# Crystals of space group P6/mmm that contain boron: volume per atom and density

The table lists volume per atom and density for 14 crystals of space group P6/mmm that contain boron, calculated with r2SCAN in VASP.

\begin{tabular}{lrr}
\hline
crystal & volume per atom (Å³) & density (g/cm³) \\
\hline
AgPt3B & 14.7 & 15.947 \\
LiPt3B & 14.3 & 13.979 \\
LaPt3B & 17.6 & 13.881 \\
NaPt3B & 14.8 & 13.880 \\
LuRh3B2 & 12.9 & 10.835 \\
LaLuRh6B4 & 13.3 & 10.130 \\
LuCo3B2 & 10.4 & 9.928 \\
LaYRu6B4 & 13.4 & 9.092 \\
YNi4B & 12.2 & 7.607 \\
ScCo3B2 & 10.0 & 6.707 \\
ScNi3B2 & 10.3 & 6.507 \\
TiNbB4 & 8.9 & 5.739 \\
ScNbB4 & 9.5 & 5.256 \\
YSc3B8 & 10.6 & 4.036 \\
\hline
\end{tabular}

Volume per atom spans from 8.9 Å³ for TiNbB4 to 17.6 Å³ for LaPt3B. Crystals with a higher density mostly have a larger volume per atom, with some exceptions. ScCo3B2 and YSc3B8 go against this: ScCo3B2 has the higher density (6.707 g/cm³ against 4.036 g/cm³) but the smaller volume per atom (10.0 Å³ against 10.6 Å³). Mean atomic mass (u) divided by volume per atom (Å³), multiplied by 1.6605, gives the density in g/cm³. Crystals that contain platinum (4 of them) average 15.4 Å³ in volume per atom. The others average 11.2 Å³.